Table of minimum direct gaps for crystals with the cubic perovskite structure that contain fluorine

For 9 crystals with the cubic perovskite structure that contain fluorine, the minimum direct gaps given here were calculated with HSE06@PBE, using GPAW 26.7.0. All structures used here had first been relaxed with PBEsol. The mean atomic mass is not a result of the calculations but follows directly from the formula.

| crystal | minimum direct gap (eV) | mean atomic mass (u) |
|---|---|---|
| LiMgF3 | 8.520 | 17.6 |
| NaMgF3 | 8.735 | 20.9 |
| KCaF3 | 8.641 | 27.2 |
| BaLiF3 | 8.896 | 40.3 |
| BaNaF3 | 8.390 | 43.5 |
| CsSrF3 | 8.533 | 55.5 |
| BaAgF3 | 3.891 | 60.4 |
| CsSnF3 | 2.222 | 61.7 |
| TlSnF3 | 2.213 | 76.0 |

Taken as a whole, the table shows a tendency for the minimum direct gap to be smaller in crystals whose mean atomic mass is higher. For BaLiF3 (mean atomic mass 40.3 u, minimum direct gap 8.896 eV) and LiMgF3 (mean atomic mass 17.6 u, minimum direct gap 8.520 eV), the tendency fails: the higher mean atomic mass belongs to BaLiF3, yet its minimum direct gap is larger.